## Ionisation energy, minimum direct gap and mean nearest-neighbour distance of selected films that contain sulfur

The table lists the ionisation energy, minimum direct gap and mean nearest-neighbour distance of 10 films that contain sulfur, calculated at the PBEsol level with VASP.

```
crystal	crystal structure	film	ionisation energy (eV)	minimum direct gap (eV)	mean nearest-neighbour distance (Å)
MgZn2S3(11-20)	R3m	5.8 Å	6.173	2.883	2.29
AlAgS2(110)	I-42d	6.0 Å	6.108	1.911	2.27
Mg2SeS(11-20)	R-3m	9.4 Å	4.891	1.066	2.55
K2Na4S3(111)	–	11 Å, K at the surface	2.358	1.493	2.85
LuCuS2(11-20)	P3m1	3.8 Å	5.181	1.995	2.30
Li2Ga2S3O(11-20)	–	8 Å, O at the surface	5.768	2.217	2.00
Pb2SeS(100)	P4/nmm	8.5 Å	4.559	1.121	2.79
CdZnS2(11-20)	–	8 Å, S at the surface	6.133	2.155	2.33
Mg3Se2S(010)	Cmc2_1	7.2 Å	6.346	2.857	2.43
HfSnS4(110)	Imma	10.3 Å	6.226	1.144	2.44
```

The data indicate an inverse tendency: where the minimum direct gap is larger, the mean nearest-neighbour distance is mostly smaller. One departure from the trend concerns Mg3Se2S(010) and AlAgS2(110): the minimum direct gap of Mg3Se2S(010) is larger (2.857 eV versus 1.911 eV), yet its mean nearest-neighbour distance (2.43 Å) is larger than that of AlAgS2(110) (2.27 Å). A comparable exception arises for MgZn2S3(11-20) and Li2Ga2S3O(11-20). The larger minimum direct gap belongs to MgZn2S3(11-20) (2.883 eV, compared with 2.217 eV for Li2Ga2S3O(11-20)), but the mean nearest-neighbour distance of MgZn2S3(11-20), 2.29 Å, is larger than that of Li2Ga2S3O(11-20), 2.00 Å. The minimum direct gap ranges from 1.066 eV for Mg2SeS(11-20) to 2.883 eV for MgZn2S3(11-20).